**Crystals that contain antimony: density, mean nearest-neighbour distance and formation energy**

For 10 crystals that contain antimony, the density, mean nearest-neighbour distance and formation energy given below were calculated with MACE-MPA-0 using MACE 0.3.16.

\begin{tabular}{lrrrr}
\hline
crystal & structure & density (g/cm³) & mean nearest-neighbour distance (Å) & formation energy (eV/atom) \\
\hline
Li2NbSbO6 & Amm2 & 3.63 & 1.9257 & -2.0769 \\
Ga3SbN2 & P3m1 & 5.83 & 2.1106 & -0.1947 \\
Ga3BiSbP & Cm & 5.81 & 2.4986 & -0.1568 \\
ScNbCo2Sb2 & R3m & 7.64 & 2.5479 & -0.5636 \\
MnNiSb & I-4m2 & 7.53 & 2.5645 & -0.2339 \\
ScTaSbP & P-6m2 & 7.98 & 2.6128 & -0.8067 \\
In12BiSb4AsP6 & Cm & 5.23 & 2.6464 & -0.1246 \\
Y2Ni2BiSb & R3m & 7.78 & 2.7530 & -0.7911 \\
TbNiSb & half-Heusler & 8.68 & 2.7628 & -0.9102 \\
In4Au4Sn3Sb & Pm & 9.30 & 2.9030 & -0.1786 \\
\hline
\end{tabular}

In most cases the density is higher where the mean nearest-neighbour distance is larger. The tendency does not hold for In12BiSb4AsP6 and ScNbCo2Sb2: the mean nearest-neighbour distance of In12BiSb4AsP6 is larger (2.6464 Å against 2.5479 Å), while its density is lower (5.23 g/cm³ against 7.64 g/cm³). In4Au4Sn3Sb has the highest density in the table, at 9.30 g/cm³, and Li2NbSbO6 the lowest, at 3.63 g/cm³.